For 10 crystals of space group I-43m, the minimum direct gaps were calculated with r2SCAN, using GPAW, and are collected in the table that follows. Unlike the other columns, the mean atomic mass is not calculated but obtained from the formula of each crystal.

| crystal | mean atomic mass (u) | minimum direct gap (eV) |
|---|---|---|
| Na3SbO4 | 31.8 | 3.145 |
| Na3AsS4 | 34.0 | 1.935 |
| K3SbS4 | 45.9 | 2.735 |
| Na3TaS4 | 47.3 | 2.538 |
| Na3PSe4 | 52.0 | 1.516 |
| Na3BiSe4 | 74.2 | 0.390 |
| TaTl3O4 | 107.3 | 3.094 |
| TaTl3S4 | 115.3 | 2.919 |
| VTl3Se4 | 122.5 | 1.815 |
| TaTl3Se4 | 138.7 | 2.545 |

No clear tendency links the minimum direct gap with the mean atomic mass in this set of crystals. Of the crystals in the table, Na3SbO4 has the largest minimum direct gap, at 3.145 eV, and Na3BiSe4 the smallest, at 0.390 eV.